Calculated density of states near the Fermi level and maximum atomic spin moment of point defects in crystals that contain copper

We ran PBEsol calculations in GPAW for 9 point defects in crystals that contain copper. The table shows the resulting density of states near the Fermi level and maximum atomic spin moment.

| crystal | crystal structure | defect | DOS within 0.4 eV of the Fermi level (states/eV per atom) | max. spin moment of an atom (μB) |
|---|---|---|---|---|
| K2TiCuS4 | P-6m2 | Se-doped, cell of 32 atoms | 0.46 | 0.28 |
| CoCu5 | R-3m | Cu-on-Co antisite, cell of 24 atoms | 0.68 | 1.40 |
| CoCu3 | Cmcm | 16.7% Au | 0.70 | 1.64 |
| Co3Cu3Pt2 | P-4m2 | 25% Ag | 1.00 | 1.73 |
| Cr4FeCuS8 | F-43m | 6.25% P | 0.56 | 2.62 |
| Cu3Ge | P-6m2 | 8.33% Fe | 0.51 | 2.67 |
| MnAlCu2 | Heusler | Al-on-Cu antisite, cell of 32 atoms | 0.40 | 3.24 |
| Mg6GaCu | Amm2 | Mn-doped, cell of 32 atoms | 0.38 | 3.29 |
| MnCuSb | I-4m2 | Sn-doped, cell of 24 atoms | 0.39 | 3.72 |

Of all crystals here, Co3Cu3Pt2 with 25% Ag has the highest density of states near the Fermi level (1.00 states/eV per atom) and Mn-doped Mg6GaCu the lowest density of states near the Fermi level (0.38 states/eV per atom). A higher density of states near the Fermi level tends to go with a smaller maximum atomic spin moment. Compare Co3Cu3Pt2 with 25% Ag and Se-doped K2TiCuS4. Co3Cu3Pt2 with 25% Ag has a higher density of states near the Fermi level (1.00 states/eV per atom, against 0.46 states/eV per atom for Se-doped K2TiCuS4), but a larger maximum atomic spin moment (1.73 μB, against 0.28 μB). The mean density of states near the Fermi level is 0.79 states/eV per atom for the 3 crystals that contain cobalt and 0.45 states/eV per atom for the rest.